This table covers 9 crystals that contain silver. Their volume per atom, Poisson's ratio, formation energy and minimum optical phonon frequency were calculated with WC using SIESTA.

```
crystal,structure,volume per atom (Å³),Poisson's ratio,formation energy (eV/atom),min. optical phonon at Γ (cm⁻¹)
LiAg2Br3,Cmmm,22.71,0.366,-0.8474,23.32
Li2AgF3,P6_3/mcm,10.75,0.354,-2.3077,59.47
Al2NiAg,R-3m,14.31,0.333,-0.2439,74.69
Ag3Sn,Cu3Au type,18.48,0.379,-0.0187,96.23
InAg3,Cu3Au type,18.19,0.382,-0.0437,102.01
AgAu3,Cu3Au type,16.98,0.396,-0.0474,108.78
Ag3Au,Cu3Au type,16.77,0.376,-0.0448,112.86
ZnAg3,Cu3Au type,16.09,0.364,-0.0414,115.13
CuAg3,Cu3Au type,15.58,0.359,0.0803,122.93
```

Of the crystals listed, AgAu3 has the highest Poisson's ratio, 0.396, and Al2NiAg the lowest, 0.333. The Poisson's ratio and the volume per atom mostly rise together in this table. Compared with LiAg2Br3, AgAu3 has a higher Poisson's ratio, 0.396 against 0.366. Even so, its volume per atom of 16.98 Å³ is smaller than that of LiAg2Br3, 22.71 Å³.